# Band gaps for a set of crystals that contain strontium

For 12 crystals that contain strontium we computed the band gaps at the HSE06@PBE level in GPAW. The results are given in the following table. The geometries come from an earlier relaxation with PBEsol. We list the mean atomic mass for reference. It is taken from the formula rather than computed.

\begin{tabular}{lrr}
\hline
crystal & mean atomic mass (u) & band gap (eV) \\
\hline
Ba2Sr2Zr3HfO12 (P4mm) & 54.70 & 5.189 \\
SrCaC2O6 (R-3) & 24.77 & 7.046 \\
SrHfO3 (R3m) & 62.82 & 5.606 \\
SrZrAl2O6 (P4/mmm) & 32.88 & 3.653 \\
Sr2Ga2HgO6 (R-3m) & 55.57 & 2.088 \\
SrPb3F8 (Pm-3m) & 71.77 & 5.957 \\
Sr2ZnWO6 (P2\_1/c) & 52.05 & 4.993 \\
Sr2BBrN2 (R-3m) & 48.99 & 3.561 \\
SrAu2O4 (I4\_1/a) & 77.94 & 3.306 \\
SrLa2P2Cl2 (Cc) & 71.18 & 1.891 \\
SrLiP (P6\_3/mmc) & 41.84 & 2.092 \\
Sr2HfSnO6 (P4/mbm) & 56.84 & 4.701 \\
\hline
\end{tabular}

For the band gap, the range runs from 1.891 eV for SrLa2P2Cl2 up to 7.046 eV for SrCaC2O6. For this set of crystals, knowing the mean atomic mass tells us little about the band gap. Ba2Sr2Zr3HfO12 and Sr2Ga2HgO6 have nearly the same mean atomic mass (54.70 u and 55.57 u), but clearly different band gaps: 5.189 eV for Ba2Sr2Zr3HfO12 and 2.088 eV for Sr2Ga2HgO6.